# Crystals that contain cadmium: minimum optical phonon frequency, elastic constant C12 and transverse speed of sound

For 8 crystals that contain cadmium, the table gives the minimum optical phonon frequency, elastic constant C12 and transverse speed of sound as calculated with PBEsol using Quantum ESPRESSO.

| crystal | structure | min. optical phonon at Γ (cm⁻¹) | C12 (GPa) | transverse speed of sound (km/s) |
|---|---|---|---|---|
| BeCdSeS | R3m | 64 | 42.3 | 2.420 |
| Cd3SnTe4 | P4/mmm | 25 | 49.9 | 1.839 |
| CdHgS2 | P3m1 | 31 | 53.1 | 1.616 |
| ZnCd2HgSe4 | P-4m2 | 22 | 33.7 | 1.648 |
| Cd3SnS4 | P4/mmm | 44 | 65.4 | 2.417 |
| Cd2HgS3 | P3m1 | 27 | 50.0 | 1.708 |
| Mg2ZnCdO4 | R-3m | 88 | 106.6 | 3.579 |
| CdP2O6 | P-31m | 141 | 152.4 | 4.152 |

In most cases, a crystal with a higher minimum optical phonon frequency also has a higher elastic constant C12. BeCdSeS runs against this: its minimum optical phonon frequency is higher than that of CdHgS2 (64 cm⁻¹ against 31 cm⁻¹), yet its elastic constant C12 is lower (42.3 GPa against 53.1 GPa). For the 3 crystals that contain mercury, the mean elastic constant C12 comes to 45.6 GPa. For the others it comes to 83.3 GPa.